### Effective electron mass and effective hole mass for a set of crystals that contain niobium

Listed below are the effective electron mass and effective hole mass of 10 crystals that contain niobium, as calculated with r2SCAN in VASP. The geometries come from an earlier relaxation with PBEsol. The mean atomic mass is not a result of the calculations. It follows directly from the chemical formula.

| crystal | electron mass (mₑ) | hole mass (mₑ) | mean atomic mass (u) |
|---|---|---|---|
| Li4ScNbN4 (P2/m) | 0.61 | 0.484 | 22 |
| NbNO5 (P4/nmm) | 0.73 | 2.100 | 27 |
| NaLiNb2O6 (R3) | 1.20 | 2.479 | 31 |
| Li2TaNbO6 (R-3) | 0.63 | 1.691 | 38 |
| Lu2TaNbSi4O16 (P-4m2) | 2.07 | 2.463 | 41 |
| NbSbO4 (Cmmm) | 0.25 | 0.797 | 46 |
| LaScTaNbO8 (Cm) | 1.77 | 3.930 | 49 |
| Rb2TaNbO6 (Pm) | 0.58 | 1.661 | 54 |
| NbBiO4 (Cmmm) | 0.55 | 0.358 | 61 |
| NbPb2SbO6 (Amm2) | 0.64 | 0.393 | 73 |

Of all entries, Lu2TaNbSi4O16 has the largest effective electron mass (2.07 mₑ) and NbSbO4 the smallest (0.25 mₑ). Crystals with a larger effective electron mass mostly have a larger effective hole mass as well, though the rule does not hold for every pair. For NbPb2SbO6 and Rb2TaNbO6 the tendency is reversed: effective electron mass 0.64 mₑ against 0.58 mₑ, effective hole mass 0.393 mₑ against 1.661 mₑ, so NbPb2SbO6 has the larger effective electron mass but the smaller effective hole mass. For the crystals that contain tantalum, 4 in number, the mean effective electron mass is 1.26 mₑ. The rest come to 0.66 mₑ.